**Computed density and mean nearest-neighbour distance of crystals of space group P6_3mc**

The table contains 12 crystals of space group P6_3mc together with their density and mean nearest-neighbour distance, which were calculated with PBEsol in the unnamed code.

```
crystal   density (g/cm³)  mean nearest-neighbour distance (Å)
NaMgP               1.765                               2.6410
Li6MnO4             2.615                               1.9039
NaMgSb              2.952                               2.8956
AlGaInP3            3.844                               2.3911
Rb6MnO4             4.423                               2.4148
Zn4S3O              4.537                               2.1106
LiZnGe              5.073                               2.5751
ZrC                 5.357                               2.1768
Ga2InN3             6.458                               1.9707
YAgSn               7.617                               2.8577
TiTaAlC             8.047                               2.2978
MoN                 9.296                               2.1331
```

MoN came out with the highest density, 9.296 g/cm³, and NaMgP with the lowest density, 1.765 g/cm³. No clear relation between mean nearest-neighbour distance and density could be seen in this table. Zn4S3O and MoN had almost the same mean nearest-neighbour distance (2.1106 Å and 2.1331 Å), but their density differed clearly, at 4.537 g/cm³ and 9.296 g/cm³.